Computed work function, surface energy and density of states near the Fermi level for a set of films with (11-20) faces that contain carbon

This table shows the work function, surface energy and density of states near the Fermi level of 10 films with (11-20) faces that contain carbon. None of the values is measured: all were calculated in GPAW with PBEsol.

```
crystal           crystal structure   film  work function (eV)  surface energy (J/m²)  DOS within 0.2 eV of the Fermi level (states/eV per atom)
VSiC2(11-20)                    R3m  4.6 Å                4.80                    2.3                                                        0.4
MoSiC2(11-20)                P6_3mc  4.6 Å                4.75                    2.0                                                        0.3
Si3C(11-20)                     R3m  8.2 Å                4.69                    1.0                                                        0.3
SiGeC(11-20)                   P3m1  6.6 Å                4.55                    1.2                                                        0.2
Ta2GaC(11-20)              P6_3/mmc  6.2 Å                3.86                    2.9                                                        0.6
Ti2CN(11-20)                   R-3m  7.5 Å                3.68                    3.5                                                        0.3
Zr2CS(11-20)               P6_3/mmc  5.1 Å                3.46                    2.4                                                        0.5
Ti4AlCdC2(11-20)              P-6m2  7.6 Å                3.40                    2.5                                                        0.9
TiNbC(11-20)                   P3m1  7.6 Å                3.34                    3.0                                                        0.8
K2Sn2TeC(11-20)                P3m1  3.8 Å                3.02                    0.2                                                        0.7
```

Crystals with a larger work function tend to have a lower density of states near the Fermi level. An exception is VSiC2(11-20). Its work function (4.80 eV) is larger than that of SiGeC(11-20) (4.55 eV), while its density of states near the Fermi level (0.4 states/eV per atom) is higher than that of SiGeC(11-20) (0.2 states/eV per atom). A similar work function does not mean a similar density of states near the Fermi level. Zr2CS(11-20) (3.46 eV) and Ti4AlCdC2(11-20) (3.40 eV) show this, with densities of states near the Fermi level of 0.5 states/eV per atom and 0.9 states/eV per atom. The mean work function is 4.70 eV for the 4 crystals that contain silicon, and 3.46 eV for those that do not. Of all the crystals listed, VSiC2(11-20) has the largest work function, at 4.80 eV. The smallest work function belongs to K2Sn2TeC(11-20), at 3.02 eV.